## Table of mean nearest-neighbour distance and formation energy for crystals of four elements

The mean nearest-neighbour distance and formation energy of 6 crystals of four elements are listed below. They were computed with SIESTA 5.4.2, using RPBE.

```
crystal             mean nearest-neighbour distance (Å)  formation energy (eV/atom)
CoNiSiGe (Pm)                                     2.332                      -0.288
Cs2BaHfS4 (P-3m1)                                 3.010                      -1.448
Ca2InAuO4 (P4/mmm)                                2.299                      -1.534
VAlCd4O8 (P2/m)                                   2.033                      -1.540
Ba3Ti2NbO9 (Cmmm)                                 2.200                      -2.990
Sr3ZrHf2O9 (Cmmm)                                 2.260                      -3.275
```

At the top of the range in formation energy stands CoNiSiGe, with -0.288 eV/atom. At the bottom stands Sr3ZrHf2O9, with -3.275 eV/atom. In most cases, a larger mean nearest-neighbour distance goes with a higher formation energy. The tendency fails for Sr3ZrHf2O9 and VAlCd4O8. Of the two, Sr3ZrHf2O9 has the larger mean nearest-neighbour distance, with 2.260 Å against 2.033 Å. But the formation energy of Sr3ZrHf2O9 is lower: -3.275 eV/atom against -1.540 eV/atom. Compare Ca2InAuO4 with Sr3ZrHf2O9. Their values of mean nearest-neighbour distance are close, at 2.299 Å and 2.260 Å. Their values of formation energy are not: -1.534 eV/atom and -3.275 eV/atom.